### Films that contain tin: ionisation energy, electron affinity and band gap

The ionisation energy, electron affinity and band gap in this table came from PBEsol calculations run in SIESTA 5.4.2, one for each of the 7 films that contain tin. Before any of this, the crystal structures had been relaxed with r2SCAN.

```
crystal,crystal structure,film,ionisation energy (eV),electron affinity (eV),band gap (eV)
Si2Ge3Sn(100),Pmn2_1,"4.0 Å, H-capped",4.90,2.83,2.076
Ge3Sn(11-20),R3m,"4.2 Å, H-capped",4.81,3.02,1.782
SnC(110),zinc blende,"7.1 Å, H-capped",4.54,2.40,2.148
GeSn(10-10),wurtzite,"11.2 Å, H-capped",4.26,3.83,0.431
SrSnS2(010),P2_1/c,11.7 Å,3.84,2.22,1.617
SrAlSnH(11-20),P3m1,4.5 Å,3.53,3.09,0.437
NaSnP(11-20),P6_3mc,9.8 Å,3.49,3.34,0.153
```

We saw ionisation energy follow band gap in the main, so that a larger band gap usually went with a higher ionisation energy. One exception was SnC(110) against Si2Ge3Sn(100). SnC(110) had the larger band gap (2.148 eV against 2.076 eV), yet its ionisation energy was lower, 4.54 eV against 4.90 eV. Of all the crystals, SnC(110) had the largest band gap, 2.148 eV, and NaSnP(11-20) had the smallest band gap, 0.153 eV.